## Results for crystals of space group Pmm2: minimum direct gaps

The table below lists the minimum direct gaps of 11 crystals of space group Pmm2, calculated with GLLB-SC in GPAW 26.7.0. Structural relaxation was carried out separately, with rev-vdW-DF2, prior to these calculations. Note that the mean atomic mass column comes from the chemical formula, not from the calculations.

| crystal | mean atomic mass (u) | minimum direct gap (eV) |
|---|---|---|
| W3MoTe8 | 139.0 | 1.19 |
| W3MoSe8 | 106.6 | 1.56 |
| W3MoSe4S4 | 91.0 | 0.99 |
| W3MoS8 | 75.3 | 1.88 |
| WMo3Te8 | 124.4 | 1.20 |
| WMo3Se8 | 92.0 | 1.56 |
| GaB3PN3 | 21.9 | 2.75 |
| Pb4TeSe2S | 143.3 | 0.61 |
| WMo3S8 | 60.7 | 1.89 |
| Al3B5N8 | 15.4 | 5.85 |
| Ga2B2AsN3 | 34.8 | 2.35 |

Of the crystals listed, Al3B5N8 has the largest minimum direct gap, at 5.85 eV, while Pb4TeSe2S has the smallest, at 0.61 eV. As a rule, though not without exceptions, a higher mean atomic mass goes together with a smaller minimum direct gap in this table. An exception is W3MoSe8: its mean atomic mass (106.6 u) is higher than that of W3MoSe4S4 (91.0 u), yet its minimum direct gap (1.56 eV) is larger than that of W3MoSe4S4 (0.99 eV).